**Calculated minimum direct gap and volume per atom for crystals that contain cadmium**

For 9 crystals that contain cadmium, minimum direct gap and volume per atom were computed using PBEsol in VASP, and the results are collected below. The column for mean atomic mass is taken from the formula of each crystal.

```
crystal	structure	mean atomic mass (u)	minimum direct gap (eV)	volume per atom (Å³)
Al4CdO7	C2/c	27.69	3.203	12.2
Ba2CdB6O12	R-3	30.66	4.838	12.1
Sr2CdTeO6	C2/m	51.12	1.809	13.8
MgCd5SeS5	P3m1	68.80	0.942	25.0
MgCd5Se3S3	Pm	76.62	0.921	26.1
Cd2SeS	Pmc2_1	83.96	0.757	26.5
Cd2SeS	Pm	83.96	0.674	26.5
Cd2TeSe	R3m	107.85	0.147	31.2
CdPb3Se4	C2/m	131.24	0.686	26.8
```

Broadly, where the volume per atom is larger, the minimum direct gap is smaller. CdPb3Se4 and Cd2SeS (Pm) go against this: CdPb3Se4 has the larger volume per atom (26.8 Å³ against 26.5 Å³), yet its minimum direct gap is larger, 0.686 eV against 0.674 eV. At 31.2 Å³, the volume per atom of Cd2TeSe is the largest in the set, while Ba2CdB6O12 sits at the bottom with 12.1 Å³. The 6 crystals that contain selenium have a mean volume per atom of 27.0 Å³. The others average 12.7 Å³.